Here are 13 crystals of space group P-62m together with their mean nearest-neighbour distance, maximum zone-centre phonon frequency without LO shift and minimum direct gap. These values are calculated, not measured: the method is PBEsol, and the program is VASP.

| crystal | mean nearest-neighbour distance (Å) | max. phonon at Γ, no LO shift (cm⁻¹) | minimum direct gap (eV) |
|---|---|---|---|
| KSe | 2.86 | 260.94 | 1.202 |
| NaSrAs | 3.06 | 217.34 | 0.868 |
| K5AgTe3 | 3.12 | 146.08 | 1.178 |
| CsO | 2.19 | 848.62 | 1.990 |
| K5AgSe3 | 2.96 | 173.00 | 1.103 |
| SrF2 | 2.48 | 387.54 | 6.772 |
| BaCl2 | 3.12 | 220.59 | 4.385 |
| K5CuSe3 | 2.86 | 196.08 | 0.649 |
| Cs5NaSe3 | 3.23 | 225.60 | 1.194 |
| LiO | 1.76 | 899.08 | 2.835 |
| BaF2 | 2.64 | 347.86 | 6.350 |
| Ca2PH3O6 | 1.41 | 3728.81 | 1.289 |
| Ca2H3NO6 | 1.32 | 3706.01 | 3.312 |

As a rule, a higher maximum zone-centre phonon frequency without LO shift tends to come with a smaller mean nearest-neighbour distance in this table, though not in every case. An exception appears with Cs5NaSe3 and K5AgSe3. Although Cs5NaSe3 has the higher maximum zone-centre phonon frequency without LO shift (225.60 cm⁻¹ against 173.00 cm⁻¹), its mean nearest-neighbour distance of 3.23 Å is larger than the 2.96 Å of K5AgSe3. A further exception is found with BaCl2 and K5CuSe3. Of the two, BaCl2 has the higher maximum zone-centre phonon frequency without LO shift, 220.59 cm⁻¹ compared with 196.08 cm⁻¹ for K5CuSe3, but its mean nearest-neighbour distance is larger, at 3.12 Å against 2.86 Å. The mean maximum zone-centre phonon frequency without LO shift is 2295.63 cm⁻¹ for the 4 crystals that contain oxygen and 241.67 cm⁻¹ for those that do not.